### Band gaps of crystals that contain germanium

In this experiment 10 crystals that contain germanium were calculated with SCAN in VASP 6.6.1, and their band gaps are set out below. Structural relaxation preceded these calculations and was done with r2SCAN+rVV10. The mean atomic mass is not a calculated result. It follows directly from the chemical formula.

| crystal | mean atomic mass (u) | band gap (eV) |
|---|---|---|
| Si5Ge2C5 (P3m1) | 29 | 0.00 |
| GeS (Pnma) | 52 | 1.27 |
| HfSi3Ge2C2 (P3m1) | 54 | 0.00 |
| TaSi3Ge2C2 (P3m1) | 54 | 0.00 |
| PdGeS3 (C2/m) | 55 | 1.38 |
| Si3Ge2PbC2 (P3m1) | 58 | 0.00 |
| GeSnTeS (R3m) | 88 | 0.46 |
| AlGeTe3 (P-31m) | 96 | 1.29 |
| Ga2Ge2Te5 (P-3m1) | 103 | 0.00 |
| PdGeTe3 (C2/m) | 112 | 0.20 |

For GeS and AlGeTe3 the band gap is nearly equal (1.27 eV, 1.29 eV), while the mean atomic mass differs markedly (52 u, 96 u). Whether the band gap is high or low tells little about the mean atomic mass of these crystals. Dividing the table by whether the crystals contain sulfur gives a mean band gap of 1.04 eV for the 3 that do and 0.21 eV for those that do not. Calculations such as these leave open whether all of the crystals can be produced. Some exist only on paper.